# Table of formation energy, effective hole mass and density for crystals of space group R-3m

We list 6 crystals of space group R-3m in the table below. Each row shows the formation energy, effective hole mass and density of one crystal. These values were computed with PBE in VASP 6.6.1.

| crystal | formation energy (eV/atom) | hole mass (mₑ) | density (g/cm³) |
|---|---|---|---|
| PtSn3S8 | −0.38 | 1.55 | 4.711 |
| Sc2In3N5 | −0.56 | 0.42 | 6.737 |
| SnPbCl4 | −1.09 | 1.64 | 4.507 |
| Li4AgI5 | −1.09 | 0.97 | 4.603 |
| Sc5In2N7 | −1.27 | 0.41 | 5.481 |
| SrPbF4 | −3.17 | 5.41 | 5.903 |

Sorting these crystals by formation energy gives no clear pattern in the effective hole mass. Among these crystals, the formation energy is highest for PtSn3S8 (−0.38 eV/atom). It is lowest for SrPbF4 (−3.17 eV/atom).